Films that contain oxygen: electron affinity, ionisation energy and band gap

We begin with a table of 9 films that contain oxygen and their electron affinity, ionisation energy and band gap. The values come from calculations with r2SCAN+D3(BJ), carried out in the unnamed code. Before these calculations, the structures had been relaxed with another method, r2SCAN.

```json
[
  {"crystal": "Al2Ga2GeO8(001)", "crystal structure": "C2/m", "film": "7.6 Å", "electron affinity (eV)": 4.98, "ionisation energy (eV)": 6.98, "band gap (eV)": 2.001},
  {"crystal": "KSbO3(10-11)", "crystal structure": "R-3", "film": "9.1 Å", "electron affinity (eV)": 1.73, "ionisation energy (eV)": 4.91, "band gap (eV)": 3.176},
  {"crystal": "Zn2CuAs2O8(001)", "crystal structure": "P-1", "film": "18.8 Å", "electron affinity (eV)": 6.05, "ionisation energy (eV)": 7.63, "band gap (eV)": 1.579},
  {"crystal": "Sr2HfSiO6(110)", "crystal structure": "Fm-3m", "film": "10.9 Å", "electron affinity (eV)": 3.55, "ionisation energy (eV)": 5.30, "band gap (eV)": 1.753},
  {"crystal": "SrBiIO2(100)", "crystal structure": "Cmcm", "film": "8.8 Å", "electron affinity (eV)": 4.38, "ionisation energy (eV)": 5.75, "band gap (eV)": 1.365},
  {"crystal": "Nb2Cu3O8(001)", "crystal structure": "P-1", "film": "17.3 Å", "electron affinity (eV)": 6.76, "ionisation energy (eV)": 7.54, "band gap (eV)": 0.775},
  {"crystal": "LuGaO3(11-20)", "crystal structure": "R3c", "film": "10.8 Å", "electron affinity (eV)": 3.49, "ionisation energy (eV)": 6.86, "band gap (eV)": 3.367},
  {"crystal": "SrBiClO2(100)", "crystal structure": "Cmcm", "film": "11.4 Å", "electron affinity (eV)": 4.06, "ionisation energy (eV)": 6.15, "band gap (eV)": 2.082},
  {"crystal": "CdSnO3(11-20)", "crystal structure": "R-3", "film": "5.5 Å", "electron affinity (eV)": 5.04, "ionisation energy (eV)": 6.87, "band gap (eV)": 1.832}
]
```

Of all the crystals listed, Nb2Cu3O8(001) has the largest electron affinity, at 6.76 eV. The smallest electron affinity belongs to KSbO3(10-11), at 1.73 eV. Crystals with a higher ionisation energy tend to have a larger electron affinity as well. An exception is LuGaO3(11-20). Its ionisation energy (6.86 eV) is higher than that of SrBiIO2(100) (5.75 eV), while its electron affinity (3.49 eV) is smaller than that of SrBiIO2(100) (4.38 eV).